**Crystals of space group I-42d: computed band gap and effective electron mass**

For 7 crystals of space group I-42d, the band gap and effective electron mass given here come from GLLB-SC calculations run in GPAW. Before these calculations, all structures had been relaxed with PBEsol. Values of mean atomic mass come from the chemical formula rather than from the calculations.

```
crystal  band gap (eV)  mean atomic mass (u)  electron mass (mₑ)
GeSn2N4            1.7                 52.30                 0.1
CuPN2              3.8                 30.63                 0.4
LiAlTe2            3.9                 72.28                 0.4
LiGaTe2            2.8                 82.97                 0.5
GeO2               6.8                 34.88                 0.6
SiO2              10.2                 20.03                 0.6
CO2               11.8                 14.67                 1.1
```

The effective electron mass ranges from 0.1 mₑ for GeSn2N4 to 1.1 mₑ for CO2. In general, the effective electron mass is larger where the band gap is larger. The tendency does not hold for LiAlTe2 and LiGaTe2. With a larger band gap (3.9 eV against 2.8 eV), LiAlTe2 still has a smaller effective electron mass (0.4 mₑ against 0.5 mₑ). The 3 crystals that contain oxygen have a mean effective electron mass of 0.8 mₑ, the others one of 0.4 mₑ.